We consider 8 crystals that contain magnesium. Their formation energy and volume per atom, given in the table, are results of LDA calculations carried out in CP2K. It should be kept in mind that the mean atomic mass follows from the formula alone and is not a computed result.

| crystal | structure | formation energy (eV/atom) | volume per atom (Å³) | mean atomic mass (u) |
|---|---|---|---|---|
| MgS | zinc blende | -1.435 | 22.433 | 28.18 |
| Mg2Sb | antifluorite | -0.125 | 27.671 | 56.79 |
| Na2MgSe2 | Ibam | -1.093 | 24.486 | 45.65 |
| Mg6GaSn | P4/mmm | -0.079 | 20.957 | 41.78 |
| Mg6SnSb | Amm2 | -0.073 | 22.971 | 48.29 |
| MgMnTe2 | P-3m1 | -0.349 | 24.485 | 83.61 |
| MgHg3Te4 | P-43m | -0.303 | 33.745 | 142.06 |
| Mg5TeSeS3 | Imm2 | -1.230 | 25.002 | 42.43 |

On the whole, crystals with a higher mean atomic mass also have a larger volume per atom. Consider, as a counterexample, Mg6SnSb and Mg5TeSeS3. The mean atomic mass is 48.29 u for Mg6SnSb and 42.43 u for Mg5TeSeS3, whereas the volume per atom is 22.971 Å³ and 25.002 Å³, so the volume per atom of Mg6SnSb is smaller despite its higher mean atomic mass.